# Calculated minimum direct gaps of crystals that contain germanium

For 8 crystals that contain germanium, minimum direct gaps were computed at the HSE06 level using VASP and are summarized in the table. Geometries were taken from a preceding r2SCAN relaxation. Unlike the other columns, the mean atomic mass follows from the chemical formula rather than from calculation.

| crystal | mean atomic mass (u) | minimum direct gap (eV) |
|---|---|---|
| ZrSi2GeO8 (Pm) | 29 | 3.2 |
| Zr2GeSnO8 (I-4) | 42 | 5.5 |
| TiSi2GeO8 (P3m1) | 25 | 6.3 |
| ZrHfGe2O8 (Amm2) | 45 | 2.6 |
| Si2GeSn3N8 (Cm) | 43 | 2.4 |
| Si7Ge (Pm) | 34 | 1.0 |
| ZrSi5Ge6 (Cm) | 56 | 0.6 |
| Si10GePb (Cm) | 47 | 0.6 |

The data show a general trend of minimum direct gap falling with increasing mean atomic mass. For ZrHfGe2O8 and Si7Ge the trend does not hold: ZrHfGe2O8 has the higher mean atomic mass (45 u, 34 u for Si7Ge), and its minimum direct gap of 2.6 eV is larger than the 1.0 eV of Si7Ge.